Using UPET and the PET-MAD-S 1.6 method, we computed the longitudinal speed of sound, elastic constant C12, transverse speed of sound and elastic constant C13 for 13 crystals of space group P3m1, and the table gathers them in one place.

| crystal | longitudinal speed of sound (km/s) | C12 (GPa) | transverse speed of sound (km/s) | C13 (GPa) |
|---|---|---|---|---|
| B4PN3 | 13.356 | 118.12 | 8.5 | 94.69 |
| WSi3C4 | 8.188 | 131.19 | 4.7 | 99.94 |
| Zr3Mo3C2N4 | 7.724 | 133.59 | 4.4 | 186.73 |
| Sc2GaN3 | 6.574 | 123.97 | 3.1 | 126.63 |
| Al2InAsP4 | 5.585 | 68.99 | 2.8 | 39.40 |
| InBSbAs | 4.521 | 34.74 | 2.6 | 31.69 |
| GaIn2SbAs2 | 3.936 | 33.95 | 2.1 | 30.48 |
| Cd2HgS3 | 3.682 | 49.97 | 1.5 | 43.84 |
| InCuPdBi | 3.349 | 82.20 | 1.5 | 66.79 |
| CdHg2S3 | 3.332 | 48.19 | 1.4 | 42.53 |
| MgHg7Se2S6 | 3.183 | 46.74 | 1.4 | 37.66 |
| Hg4SeS3 | 3.028 | 45.91 | 1.3 | 37.76 |
| CdHg2Te2Se | 2.784 | 31.39 | 1.2 | 27.29 |

The highest elastic constant C13 belongs to Zr3Mo3C2N4 (186.73 GPa), while CdHg2Te2Se has the lowest (27.29 GPa). As a rule of thumb, the elastic constant C13 follows the elastic constant C12 here. A crystal whose elastic constant C12 is higher mostly has an elastic constant C13 that is higher. The tendency does not hold everywhere. Compared with Sc2GaN3, WSi3C4 has a higher elastic constant C12 (131.19 GPa against 123.97 GPa) but a lower elastic constant C13 (99.94 GPa against 126.63 GPa). The crystals WSi3C4 and Zr3Mo3C2N4 have nearly the same elastic constant C12, 131.19 GPa and 133.59 GPa, yet their elastic constant C13 differs clearly: 99.94 GPa against 186.73 GPa. The 3 crystals that contain nitrogen have a mean elastic constant C13 of 136.02 GPa, while the rest average 45.74 GPa.